Results for crystals that contain zinc: minimum optical phonon frequency, volume per atom and transverse speed of sound

We calculated minimum optical phonon frequency, volume per atom and transverse speed of sound for 10 crystals that contain zinc. All values come from SevenNet-0 calculations carried out in SevenNet.

| crystal | structure | min. optical phonon at Γ (cm⁻¹) | volume per atom (Å³) | transverse speed of sound (km/s) |
|---|---|---|---|---|
| LiZnPO4 | Pnma | 43.1 | 10.530 | 3.017 |
| Mg2ZnCd3S6 | P2/m | -80.0 | 19.844 | 2.261 |
| Rb2ZnSeSO6 | R-3m | 38.7 | 15.899 | 1.322 |
| ZnCd4O5 | R-3m | 51.5 | 12.942 | 2.210 |
| Zn2AlGa3O8 | R-3m | 115.8 | 10.543 | 3.531 |
| Zn3AlGaO6 | R3m | 60.2 | 11.241 | 2.920 |
| Zn2Al3InO8 | Cm | 94.2 | 10.831 | 3.545 |
| ZnHg2S3 | P3m1 | 24.3 | 24.689 | 1.551 |
| ZnCd2HgTe4 | P3m1 | 20.5 | 34.746 | 1.313 |
| Ca3ZnS4 | Pm-3m | -147.1 | 21.931 | 3.274 |

In most pairs of crystals, the one with the larger volume per atom has the lower minimum optical phonon frequency. The tendency does not hold for Zn3AlGaO6 and LiZnPO4. Although the volume per atom of Zn3AlGaO6 is larger (11.241 Å³ compared with 10.530 Å³), its minimum optical phonon frequency of 60.2 cm⁻¹ is higher than the 43.1 cm⁻¹ of LiZnPO4. In minimum optical phonon frequency, the table spans from Ca3ZnS4, at -147.1 cm⁻¹, up to Zn2AlGa3O8, at 115.8 cm⁻¹. Among the 6 crystals that contain oxygen, the minimum optical phonon frequency averages 67.2 cm⁻¹. For the remaining crystals, the average is -45.6 cm⁻¹. Imaginary phonon frequencies are written as negative numbers in the following table, and any structure with such a frequency is not stable in the form considered. These results do not tell us whether all of the crystals can be made. Some of them exist only on paper.